## Calculated minimum optical phonon frequency, bulk modulus and shear modulus for crystals of two elements

Here are calculated values for 12 crystals of two elements, covering minimum optical phonon frequency, bulk modulus and shear modulus, obtained with PET-MAD-S 1.6+D3(BJ) using UPET.

| crystal | structure | min. optical phonon at Γ (cm⁻¹) | bulk modulus (GPa) | shear modulus (GPa) |
|---|---|---|---|---|
| C5Br4 | P2_1/c | 16.8 | 11.0 | 4 |
| In2Te5 | Cmc2_1 | 16.3 | 19.1 | 10 |
| SbP5 | Cm | 77.9 | 27.6 | 22 |
| InS | C2/m | 56.0 | 35.6 | 20 |
| CdTe | wurtzite | 28.3 | 40.0 | 13 |
| HgTe | wurtzite | 20.2 | 42.0 | 13 |
| ZnTe | wurtzite | 45.1 | 49.6 | 24 |
| InAs | wurtzite | 46.7 | 58.2 | 26 |
| Sn3N4 | P31c | 65.5 | 118.6 | 46 |
| RuSb2 | Pnnm | 92.4 | 120.4 | 85 |
| ZrO2 | P4_2/nmc | 84.6 | 182.3 | 77 |
| BN | wurtzite | 463.6 | 368.9 | 381 |

Crystals with a higher bulk modulus tend to have a higher shear modulus as well, though the trend is not strict. The trend breaks for HgTe relative to SbP5, where a higher bulk modulus (42.0 GPa rather than 27.6 GPa) comes with a shear modulus that is lower, namely 13 GPa rather than 22 GPa.

The bulk modulus is not monotonic through ZnTe 49.6 GPa, CdTe 40.0 GPa, HgTe 42.0 GPa, even though the crystals differ only by one element moving down its group. BN has the highest bulk modulus in the table at 368.9 GPa, while C5Br4 has the lowest at 11.0 GPa.